# Crystals that contain nitrogen: minimum direct gap and effective hole mass

Calculations with r2SCAN in GPAW gave the minimum direct gap and effective hole mass of 8 crystals that contain nitrogen shown in the table. Before the property calculations, each structure was relaxed with PBE. Mean atomic mass is derived from the formula, not from the calculations.

| crystal | structure | mean atomic mass (u) | minimum direct gap (eV) | hole mass (mₑ) |
|---|---|---|---|---|
| Al5BN6 | R3 | 19.15 | 4.9 | 0.701 |
| Ge2N2O | Cmc2_1 | 37.85 | 3.2 | 1.470 |
| Li6Br3N | I4/m | 29.54 | 2.9 | 2.688 |
| AlGaInN3 | Cc | 42.26 | 2.0 | 0.484 |
| ScBe2N2Cl | P-6m2 | 21.07 | 1.5 | 0.906 |
| YSc2N3 | P-3m1 | 36.81 | 1.2 | 0.363 |
| AlGaIn2N4 | Pm | 47.80 | 1.0 | 0.351 |
| GaInN2 | Cm | 53.14 | 0.7 | 0.223 |

The data show a general tendency for effective hole mass to increase as minimum direct gap increases. Al5BN6 departs from the tendency relative to Li6Br3N: minimum direct gap 4.9 eV against 2.9 eV, effective hole mass 0.701 mₑ against 2.688 mₑ. Its effective hole mass is thus smaller although its minimum direct gap is larger. Effective hole mass ranges from 0.223 mₑ for GaInN2 to 2.688 mₑ for Li6Br3N.

Not all of these crystals are necessarily makeable. The calculations do not address this, and some crystals exist only on paper.